For 18 crystals of three elements I computed longitudinal speed of sound, estimated Vickers hardness, elastic constant C13 and transverse speed of sound at the PBEsol level in the unnamed plane-wave code. The table gives the values.

<table>
<tr><th>crystal</th><th>structure</th><th>longitudinal speed of sound (km/s)</th><th>estimated Vickers hardness (GPa)</th><th>C13 (GPa)</th><th>transverse speed of sound (km/s)</th></tr>
<tr><td>Si4GeC5</td><td>P3m1</td><td>10.87</td><td>27</td><td>58.8</td><td>6.814</td></tr>
<tr><td>B4AsP3</td><td>R3m</td><td>10.03</td><td>23</td><td>43.6</td><td>6.486</td></tr>
<tr><td>Si4SnC5</td><td>P3m1</td><td>9.70</td><td>23</td><td>62.6</td><td>5.966</td></tr>
<tr><td>Al4PN3</td><td>P3m1</td><td>9.11</td><td>11</td><td>95.6</td><td>4.969</td></tr>
<tr><td>Ga2In5N7</td><td>R3m</td><td>5.76</td><td>9</td><td>86.8</td><td>2.960</td></tr>
<tr><td>Ga3AsN2</td><td>I-4m2</td><td>5.85</td><td>9</td><td>102.6</td><td>3.101</td></tr>
<tr><td>Al3AsN2</td><td>I-4m2</td><td>7.37</td><td>8</td><td>124.6</td><td>3.676</td></tr>
<tr><td>Al4AsP3</td><td>R3m</td><td>7.22</td><td>7</td><td>44.6</td><td>4.024</td></tr>
<tr><td>GaIn6P7</td><td>R3</td><td>4.94</td><td>5</td><td>38.5</td><td>2.706</td></tr>
<tr><td>GaIn5P6</td><td>P3m1</td><td>4.92</td><td>5</td><td>37.2</td><td>2.681</td></tr>
<tr><td>In3AsP2</td><td>I-4m2</td><td>4.50</td><td>5</td><td>49.4</td><td>2.437</td></tr>
<tr><td>Ga2In5As7</td><td>R3m</td><td>4.17</td><td>4</td><td>33.4</td><td>2.270</td></tr>
<tr><td>GaIn6As7</td><td>R3</td><td>4.12</td><td>4</td><td>32.7</td><td>2.234</td></tr>
<tr><td>In3AsN2</td><td>I-4m2</td><td>4.53</td><td>4</td><td>85.9</td><td>2.038</td></tr>
<tr><td>In6BSb7</td><td>R3</td><td>3.64</td><td>3</td><td>27.7</td><td>1.970</td></tr>
<tr><td>GaIn6Sb7</td><td>R3</td><td>3.58</td><td>3</td><td>25.2</td><td>1.947</td></tr>
<tr><td>AlIn6Sb7</td><td>R3</td><td>3.59</td><td>3</td><td>25.6</td><td>1.935</td></tr>
<tr><td>GaIn5Sb6</td><td>P3m1</td><td>3.53</td><td>3</td><td>23.3</td><td>1.905</td></tr>
</table>

On the whole, a higher elastic constant C13 goes with a higher longitudinal speed of sound in this table. Ga2In5N7 and B4AsP3 are an exception. Ga2In5N7 has the higher elastic constant C13 (86.8 GPa against 43.6 GPa). Yet its longitudinal speed of sound is lower, at 5.76 km/s against 10.03 km/s. The series Al3AsN2 124.6 GPa, Ga3AsN2 102.6 GPa, In3AsN2 85.9 GPa shows the elastic constant C13 falling at each step down the group. Averaged over the 5 crystals that contain nitrogen, the elastic constant C13 is 99.1 GPa, against 38.7 GPa for the remaining ones.